The table lists the band gaps of 8 crystals of space group C2/m, calculated with r2SCAN in the unnamed plane-wave code. The calculations do not produce the mean atomic mass. It comes directly from the chemical formula.

| crystal | mean atomic mass (u) | band gap (eV) |
|---|---|---|
| BiBr3 | 112.2 | 3.2 |
| CaC2 | 21.4 | 2.6 |
| NbCl5 | 45.0 | 2.5 |
| Si | 28.1 | 0.4 |
| NbAs2 | 80.9 | 0.0 |
| TaSb2 | 141.5 | 0.0 |
| Mo5SnO12 | 43.9 | 0.0 |
| Al3Cu2 | 41.6 | 0.0 |

Across these crystals, knowing the mean atomic mass tells little about the band gap.